### Crystals that contain caesium: band gap, density of states near the Fermi level and formation energy

This entry collects the band gap, density of states near the Fermi level and formation energy of 6 crystals that contain caesium. The values are results of PBEsol calculations performed with VASP 6.6.1. The column of mean atomic mass is derived from the chemical formulae rather than from the calculations.

```json
[
  {"crystal": "CsI3", "structure": "I4/mmm", "band gap (eV)": 0.0, "mean atomic mass (u)": 128.40, "DOS within 0.2 eV of the Fermi level (states/eV per atom)": 1.101, "formation energy (eV/atom)": -0.8062},
  {"crystal": "Cs2InCoF6", "structure": "Fm-3m", "band gap (eV)": 0.0, "mean atomic mass (u)": 55.36, "DOS within 0.2 eV of the Fermi level (states/eV per atom)": 0.870, "formation energy (eV/atom)": -2.2501},
  {"crystal": "CsSrFe4As4", "structure": "C2/m", "band gap (eV)": 0.0, "mean atomic mass (u)": 74.36, "DOS within 0.2 eV of the Fermi level (states/eV per atom)": 0.819, "formation energy (eV/atom)": -0.3998},
  {"crystal": "CsTiSeO", "structure": "Pmm2", "band gap (eV)": 0.0, "mean atomic mass (u)": 68.94, "DOS within 0.2 eV of the Fermi level (states/eV per atom)": 0.502, "formation energy (eV/atom)": -1.5593},
  {"crystal": "Cs2Zn3GeAs4", "structure": "C222", "band gap (eV)": 0.0, "mean atomic mass (u)": 83.43, "DOS within 0.2 eV of the Fermi level (states/eV per atom)": 0.132, "formation energy (eV/atom)": -0.3165},
  {"crystal": "CsCd4As3", "structure": "R-3m", "band gap (eV)": 0.0, "mean atomic mass (u)": 100.91, "DOS within 0.2 eV of the Fermi level (states/eV per atom)": 0.046, "formation energy (eV/atom)": -0.2139}
]
```

The density of states near the Fermi level generally decreases as the formation energy increases. Where the formation energy is higher, the density of states near the Fermi level is for the most part lower. Compare CsI3 and Cs2InCoF6: the formation energy is higher for CsI3 (-0.8062 eV/atom against -2.2501 eV/atom), whereas the density of states near the Fermi level of CsI3 is higher (1.101 states/eV per atom against 0.870 states/eV per atom). This does not follow the tendency. A mean formation energy of -0.3101 eV/atom is found for the 3 crystals that contain arsenic, and one of -1.5385 eV/atom for all other crystals in the table.